Maximum atomic spin moment and defect formation energy calculated for point defects in crystals that contain selenium

For 16 point defects in crystals that contain selenium, the maximum atomic spin moment and defect formation energy were calculated with PBEsol, using VASP. The results are given in the table below.

```
crystal     crystal structure                                                      defect  max. spin moment of an atom (μB)  defect formation energy (eV)
MnCdSeS                   R3m                         Cd-on-Mn antisite, cell of 32 atoms                             4.192                         −0.18
MnBi2Se4                 C2/m           Mn-on-Bi antisite (6-fold site), cell of 28 atoms                             4.157                          0.46
MnGeP2Se6                   –                         Se vacancy, sheet, cell of 29 atoms                             4.156                          0.62
Mn3Te2Se                P-3m1          Te-on-Mn antisite (next to 6 Te), cell of 24 atoms                             3.885                          1.03
Cr4InAgSe8              F-43m        Se vacancy (next to 3 Cr and 1 In), cell of 27 atoms                             3.040                          2.22
Cr2Se3                    R-3                  Cr vacancy (site 3 of 3), cell of 29 atoms                             2.665                          0.50
FeCu2Se2S                P3m1                  Se vacancy (site 2 of 4), cell of 35 atoms                             2.614                          1.08
CdHgTeSe                 Pmm2                         Te-on-Hg antisite, cell of 32 atoms                             0.509                          1.86
Mg8SeS7                  P3m1                  Mg vacancy (site 8 of 8), cell of 47 atoms                             0.274                          6.26
Al2CdSe4                  I-4                  Al vacancy (site 1 of 2), cell of 34 atoms                             0.268                          4.10
ZnIn2Se4                  I-4                  In vacancy (site 1 of 2), cell of 34 atoms                             0.253                          3.77
WMoSe4                      –                         Mo vacancy, sheet, cell of 35 atoms                             0.214                          6.07
Na3CaLuSe4              P-43m                         Na-on-Lu antisite, cell of 36 atoms                             0.187                          4.25
Al2SeS                      –  Al vacancy (next to 1 Al and 3 S), sheet, cell of 35 atoms                             0.065                          2.49
GaMo4Se8                F-43m           Mo-on-Se antisite (4-fold site), cell of 26 atoms                             0.001                          3.96
Nb3ReSe8                    –           Se vacancy (site 3 of 4), sheet, cell of 35 atoms                             0.000                          2.55
```

Of the crystals in the table, the Cd-on-Mn antisite in MnCdSeS has the largest maximum atomic spin moment, at 4.192 μB, and the Se vacancy in Nb3ReSe8 has the smallest, at 0.000 μB. The defect formation energy and the maximum atomic spin moment mostly move in opposite directions. A crystal with a higher defect formation energy usually has a smaller maximum atomic spin moment. Comparing the Mg vacancy in Mg8SeS7 with the Se vacancy in Nb3ReSe8 shows an exception. The defect formation energy of the Mg vacancy in Mg8SeS7 is higher (6.26 eV against 2.55 eV), while its maximum atomic spin moment is larger (0.274 μB against 0.000 μB). Taking the 4 crystals that contain manganese as one group, their mean maximum atomic spin moment is 4.098 μB. The remaining crystals have a mean of 0.841 μB.

All defects considered here are neutral. Their energies refer to atoms exchanged with the pure elements.